Table of mean nearest-neighbour distance, elastic constant C12 and elastic constant C33 for crystals that contain caesium

The table below lists the mean nearest-neighbour distance, elastic constant C12 and elastic constant C33 of 14 crystals that contain caesium, calculated with PET-OMat-S in UPET.

\begin{tabular}{lrrr}
\hline
crystal & mean nearest-neighbour distance (Å) & C12 (GPa) & C33 (GPa) \\
\hline
Cs2Ba3Sr3 (R3m) & 4.4078 & 5.12 & 18 \\
Cs2CdSnI6 (P4/m) & 3.2460 & 5.65 & 25 \\
CsRbAu2 (P4/mmm) & 3.6767 & 6.22 & 20 \\
CsRb2Ga9 (I-4m2) & 2.8698 & 6.75 & 61 \\
Cs2HgPbBr6 (P4/mmm) & 3.0932 & 8.04 & 39 \\
CsBe4P3 (P4/mmm) & 2.3684 & 9.43 & 79 \\
CsRbICl (P4mm) & 3.4483 & 9.81 & 10 \\
Cs5AgSe3 (P-62m) & 3.2032 & 17.54 & 18 \\
CsNaNbSe2 (P3m1) & 2.8911 & 18.36 & 44 \\
Cs4AgRhC4 (P-3m1) & 2.2671 & 19.04 & 181 \\
Cs2SnPCl (P-6m2) & 3.1538 & 24.85 & 40 \\
CsFeMoP2 (I-4m2) & 2.6369 & 40.54 & 54 \\
CsLu2AsC (P4mm) & 2.6764 & 41.10 & 37 \\
CsYHf2O6 (P4/mmm) & 2.2144 & 92.14 & 356 \\
\hline
\end{tabular}

Of all entries, Cs2Ba3Sr3 has the largest mean nearest-neighbour distance (4.4078 Å) and CsYHf2O6 the smallest (2.2144 Å). The mean nearest-neighbour distance and the elastic constant C33 tend to run in opposite directions: where the mean nearest-neighbour distance is larger, the elastic constant C33 is usually lower. The trend does not hold for every pair. CsNaNbSe2 has the larger mean nearest-neighbour distance (2.8911 Å against 2.6764 Å), yet its elastic constant C33 is higher than that of CsLu2AsC (44 GPa against 37 GPa).